What we had here were 13 crystals of space group I-4m2, and for each of them we calculated the mean nearest-neighbour distance and elastic constant C33 with MACE-MPA-0, using MACE.

| crystal | mean nearest-neighbour distance (Å) | C33 (GPa) |
|---|---|---|
| Zn4HgS5 | 2.385 | 89.5 |
| YTi2TaO8 | 1.877 | 378.6 |
| Ga3AsP2 | 2.407 | 116.7 |
| Zn4CdS5 | 2.384 | 90.1 |
| Si3GeC2 | 1.995 | 226.0 |
| NbAl2Ni | 2.673 | 190.8 |
| FeCoPt2 | 2.671 | 325.4 |
| ZrSi2Ge3 | 2.453 | 113.4 |
| Li2NiAuO4 | 2.070 | 140.3 |
| MnFeNi2 | 2.514 | 203.6 |
| ZnGaCuIr | 2.655 | 197.1 |
| TaNbGa2O8 | 1.862 | 421.3 |
| TaAl2Co | 2.724 | 182.6 |

For mean nearest-neighbour distance, the range ran from 1.862 Å for TaNbGa2O8 up to 2.724 Å for TaAl2Co. Between mean nearest-neighbour distance and elastic constant C33 we found no clear relation in this table. For NbAl2Ni and FeCoPt2 the mean nearest-neighbour distance was practically the same (2.673 Å and 2.671 Å), while the elastic constant C33 was not, with 190.8 GPa for NbAl2Ni and 325.4 GPa for FeCoPt2.